Listed here are the mean nearest-neighbour distance, in-plane Young's modulus and band gap of 11 single layers. Each value was computed with r2SCAN+rVV10 in the unnamed plane-wave code.

| crystal | mean nearest-neighbour distance (Å) | in-plane Young's modulus (N/m) | band gap (eV) |
|---|---|---|---|
| Ti4BrN4Cl3 | 2.16 | 162.9 | 0.9 |
| WS2 | 2.41 | 151.6 | 2.0 |
| CrClO | 2.09 | 146.3 | 1.7 |
| VCrCl2O2 | 2.09 | 135.2 | 0.3 |
| TiGeO3 | 1.91 | 126.1 | 2.0 |
| MoSe2 | 2.53 | 113.9 | 1.6 |
| MoTeS | 2.52 | 108.5 | 1.1 |
| MoTeSe | 2.60 | 99.1 | 1.4 |
| WTe2 | 2.72 | 95.3 | 1.2 |
| GeSb2Te3Se | 2.91 | 86.8 | 0.9 |
| GeBi2Te3Se | 2.96 | 76.5 | 1.0 |

The in-plane Young's modulus is highest for Ti4BrN4Cl3 (162.9 N/m) and lowest for GeBi2Te3Se (76.5 N/m). Crystals with a higher in-plane Young's modulus mostly have a smaller mean nearest-neighbour distance. This does not hold for Ti4BrN4Cl3 and TiGeO3. Ti4BrN4Cl3 has the higher in-plane Young's modulus of the two, 162.9 N/m against 126.1 N/m. Its mean nearest-neighbour distance of 2.16 Å is larger than the 1.91 Å of TiGeO3. WS2 and VCrCl2O2 likewise do not follow the tendency. With 151.6 N/m, the in-plane Young's modulus of WS2 is higher than the 135.2 N/m of VCrCl2O2. Its mean nearest-neighbour distance of 2.41 Å is nonetheless larger than 2.09 Å. The table can be split by whether the crystals contain tellurium. The 5 that do have a mean in-plane Young's modulus of 93.2 N/m. The others have a mean of 139.3 N/m.